This table covers 10 crystals that contain silicon. For each crystal it gives the effective hole mass, volume per atom and minimum direct gap. The values come from calculations with revTPSS, run in VASP.

| crystal | structure | hole mass (mₑ) | volume per atom (Å³) | minimum direct gap (eV) |
|---|---|---|---|---|
| SiP2O7 | P6_3/m | 1.86 | 11.78 | 6.22 |
| HfSiSn2O8 | Cmmm | 1.79 | 11.25 | 2.16 |
| ZrSi3O8 | C2/m | 1.57 | 9.05 | 3.16 |
| Si3CO8 | C2/m | 1.44 | 7.72 | 3.06 |
| SiGeSn2O8 | Imm2 | 1.35 | 10.56 | 1.67 |
| SiGe3O8 | P2/m | 1.28 | 9.24 | 2.03 |
| SiO2 | rutile | 1.21 | 7.91 | 5.49 |
| Sr2SiO4 | I4/mmm | 1.14 | 12.14 | 4.66 |
| SiC | R3m | 0.61 | 10.33 | 3.09 |
| SiC | zinc blende | 0.49 | 10.34 | 4.39 |

- The effective hole mass ranges from 0.49 mₑ for SiC (zinc blende) to 1.86 mₑ for SiP2O7.
- Knowing the effective hole mass of a crystal here says little about its volume per atom.
- Of the crystals in the table, 3 contain carbon. For these, the effective hole mass averages 0.85 mₑ. For the rest, it averages 1.46 mₑ.